Calculations with r2SCAN+D3(BJ)-ATM in the unnamed plane-wave code supplied the mean nearest-neighbour distance and density of states near the Fermi level for the 7 crystals of space group I4/mmm listed here. Mean atomic masses follow from the chemical formulas and are therefore not computed quantities.

| crystal | mean atomic mass (u) | mean nearest-neighbour distance (Å) | DOS within 0.2 eV of the Fermi level (states/eV per atom) |
|---|---|---|---|
| Ta5Te2 | 166 | 2.874 | 0.6 |
| PdPt2 | 166 | 2.763 | 1.8 |
| In4Ag3 | 112 | 2.991 | 0.3 |
| ZrPd7As2 | 99 | 2.583 | 0.4 |
| V8Au | 67 | 2.532 | 0.9 |
| AlCu8 | 59 | 2.521 | 0.3 |
| MoSi2 | 51 | 2.579 | 0.1 |

Broadly speaking, mean atomic mass and mean nearest-neighbour distance increase together in this table. One departure from the rule concerns PdPt2 and In4Ag3. Although PdPt2 has the higher mean atomic mass (166 u, compared with 112 u), its mean nearest-neighbour distance of 2.763 Å is smaller than the 2.991 Å of In4Ag3. Of all the entries, In4Ag3 shows the largest mean nearest-neighbour distance and AlCu8 the smallest: 2.991 Å against 2.521 Å.